## Crystals that contain nitrogen: calculated minimum direct gaps

For 12 crystals that contain nitrogen, the minimum direct gaps were determined by calculation. The method was DD-RSH-CAM and the code was VASP 6.6.1. Prior to these calculations, all structures were relaxed using r2SCAN+D3(BJ). The column for mean atomic mass is taken from the formula and is not a result of the calculations.

| crystal | structure | mean atomic mass (u) | minimum direct gap (eV) |
|---|---|---|---|
| H4C8N | P-1 | 9 | 3.12 |
| H4CSN2 | Pnma | 10 | 6.36 |
| AlH2N | P3m1 | 11 | 7.74 |
| H2C9S2N2Cl2 | P-1 | 16 | 2.82 |
| C8NCl4 | P-1 | 19 | 2.84 |
| H2C5S2BrN2 | P2_1/c | 20 | 2.83 |
| GaH2N | P3m1 | 21 | 6.20 |
| HgH4C3NF2 | P-1 | 27 | 5.77 |
| HgH4C3NCl2 | P-1 | 30 | 5.77 |
| InH2N | P3m1 | 33 | 3.94 |
| HgH4C3Br2N | P-1 | 38 | 5.53 |
| HgH4C3I2N | P-1 | 46 | 4.56 |

Values of the minimum direct gap range from 2.82 eV for H2C9S2N2Cl2 to 7.74 eV for AlH2N. Comparison of the minimum direct gap with the mean atomic mass reveals no consistent trend across these crystals. A monotonic decrease in the minimum direct gap is found for AlH2N 7.74 eV, GaH2N 6.20 eV, InH2N 3.94 eV, whose members differ by one element from the same group.